Below are calculated band gaps for 15 crystals of three elements. Method: PBE0, program: VASP. The geometries used here were relaxed with PBE+D3(BJ) first. The mean atomic mass column isn't a calculated result. It follows directly from the formula.

```json
[
  {"crystal": "ScAuI4 (C2/m)", "mean atomic mass (u)": 124.9, "band gap (eV)": 1.89},
  {"crystal": "LaGaTe3 (P3m1)", "mean atomic mass (u)": 118.3, "band gap (eV)": 1.36},
  {"crystal": "GaIn3Te4 (P3m1)", "mean atomic mass (u)": 115.6, "band gap (eV)": 1.38},
  {"crystal": "ZrHf2Se6 (P-31m)", "mean atomic mass (u)": 102.4, "band gap (eV)": 1.51},
  {"crystal": "WSeS (P-6m2)", "mean atomic mass (u)": 98.3, "band gap (eV)": 2.04},
  {"crystal": "Ga2TeSe (P-6m2)", "mean atomic mass (u)": 86.5, "band gap (eV)": 1.53},
  {"crystal": "Ga2TeS (P-6m2)", "mean atomic mass (u)": 74.8, "band gap (eV)": 1.33},
  {"crystal": "LiInBr4 (Cmmm)", "mean atomic mass (u)": 73.6, "band gap (eV)": 3.38},
  {"crystal": "NaGaBr4 (Cmcm)", "mean atomic mass (u)": 68.7, "band gap (eV)": 5.21},
  {"crystal": "LiGaBr4 (Cmmm)", "mean atomic mass (u)": 66.0, "band gap (eV)": 2.98},
  {"crystal": "Ga2SeS (P-6m2)", "mean atomic mass (u)": 62.6, "band gap (eV)": 2.61},
  {"crystal": "LiAlBr4 (Cmmm)", "mean atomic mass (u)": 58.9, "band gap (eV)": 4.31},
  {"crystal": "NaBBr4 (Cmcm)", "mean atomic mass (u)": 58.9, "band gap (eV)": 6.19},
  {"crystal": "ZrHfCl8 (P2)", "mean atomic mass (u)": 55.3, "band gap (eV)": 5.66},
  {"crystal": "ZrTiCl8 (P2)", "mean atomic mass (u)": 42.3, "band gap (eV)": 4.46}
]
```

There is a rough inverse trend. A higher mean atomic mass usually comes with a smaller band gap. Compare ScAuI4 and Ga2TeS: ScAuI4 has a mean atomic mass of 124.9 u and Ga2TeS one of 74.8 u, so ScAuI4 has the higher mean atomic mass. Its band gap is larger, though: 1.89 eV for ScAuI4, 1.33 eV for Ga2TeS.

NaBBr4 and ZrTiCl8 are another exception: NaBBr4 has the higher mean atomic mass (58.9 u against 42.3 u), yet its band gap is larger (6.19 eV against 4.46 eV). Ga2TeS and LiInBr4 have nearly the same mean atomic mass (74.8 u and 73.6 u) but clearly different values of band gap: 1.33 eV and 3.38 eV.